The table below lists the change in volume per atom and distance to the site's neighbours of 8 bismuth-doped crystals, calculated with optB88-vdW in CP2K 2026.2.

| crystal | crystal structure | defect | change in volume (%) | mean distance to neighbours (Å) |
|---|---|---|---|---|
| SrSc2O4 | Cmcm | Bi-doped, cell of 42 atoms | 2.89 | 2.3659 |
| Mg2MoN2Cl | P-6m2 | Bi-doped, cell of 24 atoms | 5.37 | 2.4772 |
| Sn5C3 | P-43m | Bi-doped, cell of 32 atoms | 0.68 | 2.7378 |
| TaWTe2Se2 | P3m1 | Bi-doped, cell of 24 atoms | 1.95 | 2.8813 |
| ZrTiSe4 | P2/m | Bi-doped, +2.4% biaxial strain in the (100) plane, cell of 24 atoms | 0.29 | 2.8921 |
| WTe2 | P6_3/mmc | Bi-doped, cell of 24 atoms | 0.37 | 2.8983 |
| Te | P3_221 | Bi-doped, +1% biaxial strain in the (0001) plane, cell of 27 atoms | 0.35 | 3.0807 |
| CdPbTeS | R3m | Bi-doped, cell of 28 atoms | 0.28 | 3.0921 |

Where the distance to the site's neighbours is larger, the change in volume per atom is usually smaller. An exception is Bi-doped Mg2MoN2Cl: its distance to the site's neighbours is larger than that of Bi-doped SrSc2O4 (2.4772 Å against 2.3659 Å), yet its change in volume per atom is larger (5.37 % against 2.89 %). The 4 crystals that contain tellurium have a mean distance to the site's neighbours of 2.9881 Å, the others one of 2.6182 Å.